# Computed lattice parameter a, density of states near the Fermi level and density for a set of crystals of space group Pmm2 that contain copper

For 14 crystals of space group Pmm2 that contain copper, the lattice parameter a, density of states near the Fermi level and density were calculated with LDA using CP2K 2026.2, and the results are gathered in the following table.

| crystal | a (Å) | DOS within 0.2 eV of the Fermi level (states/eV per atom) | density (g/cm³) |
|---|---|---|---|
| Cu3Ag3Sn2 | 4.473 | 0.260 | 9.878 |
| NiCu2Ag3Sn2 | 4.438 | 0.333 | 10.026 |
| NiCu5Sn2 | 4.222 | 0.333 | 9.638 |
| In2Ni3Cu3 | 4.203 | 0.499 | 9.775 |
| Ni3Cu3Sn2 | 4.200 | 0.504 | 9.895 |
| Ni3Cu3Sb2 | 4.184 | 0.523 | 9.788 |
| GaCu6Sb | 4.151 | 0.261 | 9.229 |
| Al2Ni3Cu3 | 4.058 | 0.469 | 7.913 |
| Ni3Cu3Si2 | 3.978 | 0.482 | 8.256 |
| VCuSeS | 3.802 | 0.444 | 4.940 |
| FeCuTeSe | 3.749 | 0.825 | 6.623 |
| MgCuPI | 3.689 | 0.517 | 4.112 |
| In2CuAg | 3.110 | 0.286 | 9.118 |
| AlCu3Ag4 | 2.813 | 0.285 | 9.476 |

Looking across the table, the lattice parameter a is mostly larger where the density is higher, even if this does not hold for every pair of crystals. AlCu3Ag4 runs against this tendency: its density of 9.476 g/cm³ is higher than that of Al2Ni3Cu3 (7.913 g/cm³), yet its lattice parameter a, 2.813 Å, is smaller than the 4.058 Å found for Al2Ni3Cu3.